**Calculated formation energies of crystals of space group I4mm**

For this exercise we took 13 crystals of space group I4mm and calculated their formation energies with PBE, using VASP. The results are in the table. The mean atomic mass in the table was not a result of the calculations. It followed directly from the chemical formula.

| crystal | formation energy (eV/atom) | mean atomic mass (u) |
|---|---|---|
| Zn2FeRu3Pb2 | 0.39 | 113 |
| Tl2Ni9Hg | 0.22 | 95 |
| GaIn2SbAs2 | 0.05 | 95 |
| AlIn2SbP2 | 0.00 | 73 |
| MnGe4Te3Se2 | -0.11 | 89 |
| NbW3Si7Ge | -0.32 | 76 |
| YGa3FeGe | -0.40 | 71 |
| BaSrPtO4 | -1.82 | 69 |
| BaSrCa2Nb4O12 | -2.81 | 43 |
| K2La2Zr3SnO12 | -2.95 | 47 |
| LaLu3Cl4O4 | -3.00 | 72 |
| Y4BrCl3O4 | -3.07 | 50 |
| BaSrZr2O6 | -3.30 | 50 |

- Next we compared the mean atomic mass with the formation energy. Crystals with a higher mean atomic mass mostly had a higher formation energy as well, though not in every case.
- Not all crystals followed this. Compared with BaSrCa2Nb4O12, Y4BrCl3O4 had a higher mean atomic mass, 50 u against 43 u, and still a lower formation energy, -3.07 eV/atom against -2.81 eV/atom.
- It was also useful to average by group. For the 6 crystals that contain oxygen, the mean formation energy came to -2.83 eV/atom, compared with -0.02 eV/atom for the remaining crystals.
- Two crystals with nearly equal mean atomic mass were AlIn2SbP2 and LaLu3Cl4O4 (73 u and 72 u). Even so, the formation energy of AlIn2SbP2 was 0.00 eV/atom and that of LaLu3Cl4O4 was -3.00 eV/atom.